## Calculated effective electron mass, effective hole mass and band gap of crystals of space group I4_1/amd

Using WC in SIESTA, effective electron mass, effective hole mass and band gap were calculated for 8 crystals of space group I4_1/amd, and the table gives the results. Unlike the other columns, the mean atomic mass comes from the formula, not from the calculations.

```
crystal  mean atomic mass (u)  electron mass (mₑ)  hole mass (mₑ)  band gap (eV)
BaAu2O2                 112.7                 0.3             0.4           1.60
HfCdN2                   79.7                 0.2             0.6           0.66
BaAg2O2                  77.0                 0.8             0.6           1.72
BaCu2O2                  59.3                 0.3             0.9           1.44
BaLi2O2                  36.6                 0.4             1.1           2.65
SnSiO4                   35.1                 0.3             2.3           1.76
SiGeO4                   27.5                 0.3             1.6           1.61
SrLi4N2                  20.5                 0.3             4.2           0.93
```

SrLi4N2 shows the largest effective hole mass here (4.2 mₑ), BaAu2O2 the smallest (0.4 mₑ). Crystals with a higher mean atomic mass mostly have a smaller effective hole mass, though not without exceptions. Compare SnSiO4 with SiGeO4: SnSiO4 has the higher mean atomic mass, 35.1 u against 27.5 u, and still its effective hole mass (2.3 mₑ) is larger than that of SiGeO4 (1.6 mₑ). Taking the 4 crystals that contain barium as one group, their mean effective hole mass is 0.8 mₑ, against 2.2 mₑ for the rest.